Results for films that contain antimony: work function and density of states near the Fermi level

The table lists the work function and density of states near the Fermi level of 11 films that contain antimony, as calculated at the r2SCAN+SOC level with the unnamed plane-wave code. All structures had been relaxed previously, using r2SCAN.

```
crystal,crystal structure,film,work function (eV),DOS within 0.2 eV of the Fermi level (states/eV per atom)
Sb3Te2(10-11),R-3m,10.9 Å,4.8,0.29
La2SbTe3(100),P4/nmm,11.1 Å,4.7,0.45
InAu3Sb2(110),I4/mmm,5.6 Å,4.5,0.55
In3SbTe2(100),Immm,8.6 Å,4.5,0.26
AuSnSb(001),P2_13,10.0 Å,4.5,0.31
Nb2SbC(11-20),P6_3/mmc,8.3 Å,4.2,0.58
SrCu2Sb2(110),P4/nmm,9.0 Å,4.1,0.41
ThSbTe(100),P4/nmm,10.9 Å,4.0,0.42
Zr6ZnSb2(10-10),P-62m,13.2 Å,3.7,0.93
Zr2Sb(100),I4/mmm,6.1 Å,3.6,1.32
Sc2Sb(101),P4/nmm,14.7 Å,2.8,1.15
```

The work function and the density of states near the Fermi level are found to change in opposite directions in most cases. A departure from this tendency is seen for InAu3Sb2(110) and SrCu2Sb2(110). Although the work function of InAu3Sb2(110) (4.5 eV) is larger than that of SrCu2Sb2(110) (4.1 eV), its density of states near the Fermi level is higher, at 0.55 states/eV per atom against 0.41 states/eV per atom.